# Elastic constant C33 and formation energy across crystals of space group P4mm

The following table covers 15 crystals of space group P4mm and gives their elastic constant C33 and formation energy as calculated with MACE-MPA-0 in MACE. Unlike the other columns, the mean atomic mass follows from the formula rather than from the calculations.

| crystal | mean atomic mass (u) | C33 (GPa) | formation energy (eV/atom) |
|---|---|---|---|
| Ti3Ta2CuPt4 | 135 | 299.8 | −0.634 |
| CeTi2Sn2Sb | 99 | 68.6 | −0.269 |
| CoCuPtMo9 | 98 | 255.4 | 0.093 |
| LaLuCu2Te2O2 | 91 | 93.0 | −1.901 |
| SrTaRu2Si2 | 88 | 58.6 | −0.292 |
| CeTi2Ge2Sb | 84 | 87.9 | −0.439 |
| Hf3CrC2N2 | 80 | 488.6 | −1.093 |
| Al2CuPt | 78 | 303.1 | −0.552 |
| Cu4SnAs | 75 | 150.4 | 0.027 |
| Na2Mn2BiAs | 73 | 36.4 | −0.152 |
| MnNi9PtRu | 73 | 279.0 | −0.018 |
| CeTi2Si2Sb | 69 | 79.2 | −0.433 |
| Mn3Al5CdCu3 | 50 | 99.4 | −0.185 |
| Al9NiAgIr | 50 | 168.7 | −0.209 |
| Mn3Zn2Cr3C2 | 48 | 270.3 | −0.011 |

These results do not tie the elastic constant C33 to the formation energy in any consistent way. Down the group, the elastic constant C33 rises at some steps and falls at others: CeTi2Si2Sb 79.2 GPa, CeTi2Ge2Sb 87.9 GPa, CeTi2Sn2Sb 68.6 GPa.